**Table of density of states near the Fermi level, distance to the site's neighbours and substitution energy for copper-doped crystals that contain boron**

For this table I ran the unnamed code with PBEsol on 6 copper-doped crystals that contain boron and took their density of states near the Fermi level, distance to the site's neighbours and substitution energy from the output.

| crystal | crystal structure | defect | DOS within 0.4 eV of the Fermi level (states/eV per atom) | mean distance to neighbours (Å) | substitution energy (eV) |
|---|---|---|---|---|---|
| CrB | Cmcm | Cu-doped, cell of 24 atoms | 0.64 | 2.191 | 1.97 |
| Co3NiB2 | Cmmm | Cu-doped, cell of 36 atoms | 0.94 | 2.446 | 0.50 |
| Fe2B | I4/mcm | Cu-doped, cell of 24 atoms | 0.85 | 2.472 | 1.07 |
| NiB | Cmcm | Cu-doped, cell of 24 atoms | 0.32 | 2.187 | 1.36 |
| FeCoB | Fmmm | Cu-doped, cell of 36 atoms | 0.87 | 2.462 | 0.95 |
| ThNi2B2C | I4/mmm | Cu-doped, cell of 30 atoms | 0.50 | 2.143 | 0.79 |

I get the largest distance to the site's neighbours for Cu-doped Fe2B (2.472 Å) and the smallest distance to the site's neighbours for Cu-doped ThNi2B2C (2.143 Å). I see a general trend: a larger distance to the site's neighbours usually comes with a higher density of states near the Fermi level. One case that goes against this is Cu-doped Fe2B and Cu-doped Co3NiB2: Cu-doped Fe2B has the larger distance to the site's neighbours of the two (2.472 Å against 2.446 Å), yet its density of states near the Fermi level of 0.85 states/eV per atom is lower than the 0.94 states/eV per atom of Cu-doped Co3NiB2.